Here we look at 8 crystals of two elements. For each one, the table gives the Fermi velocity, volume per atom and density of states near the Fermi level, calculated with PBEsol using GPAW 26.7.0.

| crystal | structure | mean Fermi velocity (×10⁵ m/s) | volume per atom (Å³) | DOS within 0.2 eV of the Fermi level (states/eV per atom) |
|---|---|---|---|---|
| LuTe | WC type | 3.864 | 26.553 | 0.97 |
| Al2Mo | I4/mmm | 3.029 | 15.122 | 0.93 |
| MnIr | CsCl type | 3.423 | 13.531 | 0.83 |
| CoPb | CsCl type | 3.797 | 17.004 | 0.75 |
| AgMo | Cmmm | 5.611 | 15.746 | 0.68 |
| InAs | rock salt | 8.607 | 22.454 | 0.56 |
| ZnTe | rock salt | 6.748 | 22.539 | 0.49 |
| Al3Cu | C2/m | 11.032 | 14.827 | 0.35 |

The density of states near the Fermi level spans a range from 0.35 states/eV per atom for Al3Cu up to 0.97 states/eV per atom for LuTe. These are the lowest and highest values in the table. Comparing any two crystals in the table, the one with the higher Fermi velocity will usually have the lower density of states near the Fermi level. This is a general pattern rather than a rule without exceptions. One exception is given by LuTe and MnIr, with values of Fermi velocity of 3.864 ×10⁵ m/s and 3.423 ×10⁵ m/s and values of density of states near the Fermi level of 0.97 states/eV per atom and 0.83 states/eV per atom. Here the crystal with the higher Fermi velocity, LuTe, has the higher density of states near the Fermi level.